The table below lists the outward shift of the neighbours, maximum shift of a host atom and defect formation energy of 9 carbon vacancies, all calculated with PET-MAD-S 1.6 in UPET.

```
crystal   crystal structure                                                                               defect  mean outward shift of neighbours (Å)  max. shift of a host atom (Å)  defect formation energy (eV)
Nb2Si3C5               P3m1                                            C vacancy (site 1 of 5), cell of 39 atoms                                 0.229                          0.554                         3.234
TaC                 WC type                                                          C vacancy, cell of 35 atoms                                 0.041                          0.079                         0.562
VAlC2                  P3m1                                   C vacancy (next to 1 Al and 3 V), cell of 31 atoms                                 0.022                          0.089                         0.065
Ti2CN                  R-3m                                                          C vacancy, cell of 27 atoms                                 0.104                          0.106                         1.249
NbSiC2                 P3m1                                            C vacancy (site 4 of 6), cell of 47 atoms                                -0.191                          0.202                         0.686
TaNbC                  C2/m               C vacancy, +1.5% biaxial strain in the (11-20) plane, cell of 23 atoms                                 0.031                          0.054                         2.947
HfTaNbC3               Imm2                                            C vacancy (site 3 of 3), cell of 29 atoms                                 0.081                          0.129                         0.994
SiC2                   P3m1  C vacancy (site 1 of 4), −1.2% biaxial strain in the (0001) plane, cell of 23 atoms                                 0.151                          0.269                         2.223
LiB2C4                 Amm2                                            C vacancy (site 1 of 3), cell of 27 atoms                                 0.214                          0.279                         2.641
```

Of all the crystals in the table, the C vacancy in Nb2Si3C5 has the highest defect formation energy, 3.234 eV, and the C vacancy in VAlC2 the lowest, 0.065 eV. On the whole, the outward shift of the neighbours is larger where the defect formation energy is higher, although this is a tendency and not a strict rule. One exception: the C vacancy in TaNbC has a higher defect formation energy than the C vacancy in Ti2CN (2.947 eV against 1.249 eV), while its outward shift of the neighbours is smaller (0.031 Å against 0.104 Å). All defects here are neutral. Their energies are given for atoms exchanged with the pure elements.